For 9 crystals of space group R3m that contain tellurium, the minimum direct gap and density are given in the following table. The values were obtained from calculations with PBEsol in GPAW.

| crystal | minimum direct gap (eV) | density (g/cm³) |
|---|---|---|
| LiBiTe2 | 1.2 | 5.393 |
| KGaTeS | 0.6 | 3.292 |
| Y2Pd2SiTe | 0.5 | 6.910 |
| AgBiTe2 | 0.7 | 6.627 |
| TlBiTeSe | 0.2 | 8.296 |
| Tl3SbTe3 | 0.2 | 8.033 |
| K2TeBr3Cl3 | 2.4 | 3.302 |
| Y2Ni2SiTe | 0.7 | 6.482 |
| Sc2Ni2SnTe | 0.8 | 6.819 |

It can be seen that minimum direct gap and density mostly run in opposite directions: the crystals with a larger minimum direct gap usually have a lower density. Not all crystals follow the trend, as Sc2Ni2SnTe and KGaTeS show. The minimum direct gap is larger for Sc2Ni2SnTe (0.8 eV versus 0.6 eV), but the density of Sc2Ni2SnTe, 6.819 g/cm³, is higher than that of KGaTeS, 3.292 g/cm³.